For 14 crystals of space group Pm-3m, the table gives the transverse speed of sound, formation energy and volume per atom. These are calculated values, obtained with PBEsol in VASP. The mean atomic mass column is read off the formula of each crystal and was not calculated.

```
crystal   transverse speed of sound (km/s)  formation energy (eV/atom)  volume per atom (Å³)  mean atomic mass (u)
Y3ScP4                                 3.8                      -1.613                21.091                    54
BaMg3O4                                3.8                      -2.150                13.427                    34
Sc4SbP3                                3.7                      -1.299                19.800                    49
Sc3TlN                                 3.6                      -1.197                17.270                    71
In4CN3                                 3.3                       0.488                12.802                    64
Ca3CdF8                                3.1                      -3.517                13.279                    32
La3ScP4                                3.1                      -1.434                24.829                    73
La4PS3                                 2.9                      -2.107                24.979                    85
Lu3InC                                 2.8                      -0.592                21.025                   130
Ti3InN                                 2.3                      -0.999                14.301                    54
SnPb3Se4                               1.9                      -0.505                27.942                   132
BaPb3Te4                               1.7                      -0.684                35.700                   159
Pt4Se3S                                1.6                      -0.024                17.155                   131
CuAg3Br4                               1.3                      -0.304                21.858                    88
```

Of the crystals in the table, 4 contain scandium. Their mean transverse speed of sound is 3.5 km/s, while that of the others is 2.5 km/s. Crystals with a higher transverse speed of sound mostly have a lower mean atomic mass. One exception: Y3ScP4 has a higher transverse speed of sound than Ca3CdF8 (3.8 km/s against 3.1 km/s), while its mean atomic mass is higher (54 u against 32 u).